Here we have 16 point defects in crystals that contain copper, and the table gives their density of states near the Fermi level and distance to the site's neighbours as we calculate them with PBEsol in VASP.

```
crystal    crystal structure                                           defect  DOS within 0.4 eV of the Fermi level (states/eV per atom)  mean distance to neighbours (Å)
TiNbAl5Cu             P4/mmm                       Hf-doped, cell of 32 atoms                                                      0.708                             2.88
Ti3Al2Cu2               I4mm                                           10% Pt                                                      0.707                             2.72
BeCu3O4                 P3m1                                            25% N                                                      0.608                             1.87
LaCuSi              P6_3/mmc                       As-doped, cell of 24 atoms                                                      0.594                             2.49
Cr4FeCuS8              F-43m                                          6.25% P                                                      0.561                             2.29
CuTe                       –                                    25% Cl, sheet                                                      0.496                             2.38
CuBi2                 I4/mcm                       Ag-doped, cell of 24 atoms                                                      0.483                             3.06
CuPdP                  P-62m                                          11.1% S                                                      0.407                             2.50
Al3CoNiCu               Amm2                       Ge-doped, cell of 24 atoms                                                      0.385                             2.63
CaCu5                 P6/mmm                       Na-doped, cell of 36 atoms                                                      0.372                             3.09
Al4CuRu               P4/mmm                                         12.5% Zn                                                      0.356                             2.75
Al4Cu                 I4/mmm                                            5% Ge                                                      0.330                             2.78
CuAg                    R-3m                       Zn-doped, cell of 32 atoms                                                      0.303                             2.74
Cu3Ag                 P4/mmm  16.7% Au, −2% biaxial strain in the (001) plane                                                      0.286                             2.66
Al3CuPt                 P3m1                       Co-doped, cell of 30 atoms                                                      0.207                             2.59
Al2CuSiN4              P-6m2                       Li-doped, cell of 32 atoms                                                      0.191                             1.83
```

In this table, density of states near the Fermi level and distance to the site's neighbours don't track each other in any clear way.